**Calculated density of states near the Fermi level and density of crystals that contain lanthanum**

Here we look at 14 crystals that contain lanthanum. Their density of states near the Fermi level and density, given in the table, come from calculations with r2SCAN carried out in VASP.

```
crystal,DOS within 0.2 eV of the Fermi level (states/eV per atom),density (g/cm³)
LaAuO3 (cubic perovskite),0.15,9.03
La2Cu2SnPb (P-6m2),0.26,7.93
NaLaRu2O6 (Imm2),0.29,6.53
LaGa3Pd2 (P6/mmm),0.38,8.47
LaTiO3 (cubic perovskite),0.41,6.40
La3AlN (Pm-3m),0.44,5.75
LaFeAsO (P4/nmm),0.52,6.90
LaCoSi2 (Cmcm),0.55,5.90
RbLaAs (Imm2),0.58,4.90
La2SnPbO6 (P4/mmm),0.64,7.57
LaCd4 (I4/mmm),0.71,7.63
La2CuAu (P4/mmm),0.82,8.75
LaRu2 (P6/mmm),0.99,8.29
LaZn (CsCl type),1.00,6.41
```

- The density is highest for LaAuO3, at 9.03 g/cm³, and lowest for RbLaAs, at 4.90 g/cm³.
- If we compare the density of states near the Fermi level with the density, no clear pattern emerges from these crystals.
- A similar density of states near the Fermi level does not guarantee a similar density. For LaRu2 and LaZn the density of states near the Fermi level is 0.99 states/eV per atom and 1.00 states/eV per atom, but the density is 8.29 g/cm³ and 6.41 g/cm³.

We should add that calculations like these do not establish that all of the crystals can be made. Some of them exist only on paper.